Each row is one of 9 point defects in crystals that contain silicon. The maximum atomic spin moment and substitution energy come from calculations with r2SCAN. The program was the unnamed code.

| crystal | crystal structure | defect | max. spin moment of an atom (μB) | substitution energy (eV) |
|---|---|---|---|---|
| CdSiP2 | I-42d | Ti-doped, cell of 40 atoms | 1.3 | −0.183 |
| CuRh2Si | Heusler | Ni-doped, cell of 32 atoms | 1.0 | 0.284 |
| Cu2SiS3 | Cc | Fe-doped, cell of 36 atoms | 3.4 | 0.448 |
| Co2Si | Pnma | Cu-doped, cell of 24 atoms | 1.1 | 0.475 |
| Rh3Si2 | P-3m1 | Fe-doped, cell of 30 atoms | 2.0 | 1.424 |
| SiS2 | I-42d | In-doped, cell of 48 atoms | 0.1 | 1.871 |
| Y2Si2O7 | C2/m | Ti-doped, cell of 44 atoms | 0.7 | 2.762 |
| SiO2 | P4_2/mnm | N-doped, cell of 24 atoms | 0.6 | 4.696 |
| Mg2SiO4 | P-3m1 | Bi-doped, cell of 42 atoms | 0.3 | 8.214 |

The highest substitution energy belongs to Bi-doped Mg2SiO4, with 8.214 eV. The lowest substitution energy belongs to Ti-doped CdSiP2, with −0.183 eV. Compare the maximum atomic spin moment with the substitution energy. In most cases the crystal whose maximum atomic spin moment is larger has the lower substitution energy. Fe-doped Rh3Si2 is an exception. Its maximum atomic spin moment is larger than that of Ni-doped CuRh2Si (2.0 μB against 1.0 μB). Yet its substitution energy is higher: 1.424 eV against 0.284 eV. The same happens with Fe-doped Cu2SiS3 and Ti-doped CdSiP2. Of the two, Fe-doped Cu2SiS3 has the larger maximum atomic spin moment: 3.4 μB as against 1.3 μB. But the substitution energy of Fe-doped Cu2SiS3 is higher than that of Ti-doped CdSiP2, at 0.448 eV as against −0.183 eV. The mean substitution energy is 5.224 eV for the 3 crystals that contain oxygen, and 0.720 eV for the rest. All defects here are neutral. Atoms are exchanged with the pure elements when computing their energies.